Minimum direct gaps of crystals of space group R3m

None of the values below were measured. The minimum direct gaps of these 9 crystals of space group R3m were calculated with r2SCAN+D3(BJ) in GPAW. These values rest on structures that had already been relaxed with a different method, PBE+D3(BJ). No calculation was needed for the mean atomic mass, which the formula determines.

| crystal | minimum direct gap (eV) | mean atomic mass (u) |
|---|---|---|
| LiBiNF | 2.040 | 62.23 |
| BiSbS3 | 0.573 | 85.38 |
| MgSiN2 | 2.159 | 20.10 |
| SnPbP2 | 1.001 | 96.96 |
| CdSnS2 | 0.786 | 73.81 |
| Al2SeS | 2.832 | 41.25 |
| GaS | 2.136 | 50.89 |
| InS | 1.129 | 73.44 |
| LiAsNF | 2.782 | 28.72 |

Al2SeS tops the list for minimum direct gap with 2.832 eV, while BiSbS3 comes last with 0.573 eV. By and large, the larger the minimum direct gap, the lower the mean atomic mass. Al2SeS and MgSiN2 go against this tendency. Al2SeS has the larger minimum direct gap (2.832 eV against 2.159 eV), yet its mean atomic mass is higher than that of MgSiN2: 41.25 u compared with 20.10 u. In minimum direct gap, MgSiN2 and GaS hardly differ (2.159 eV and 2.136 eV), yet the mean atomic mass of MgSiN2 is 20.10 u while that of GaS is 50.89 u.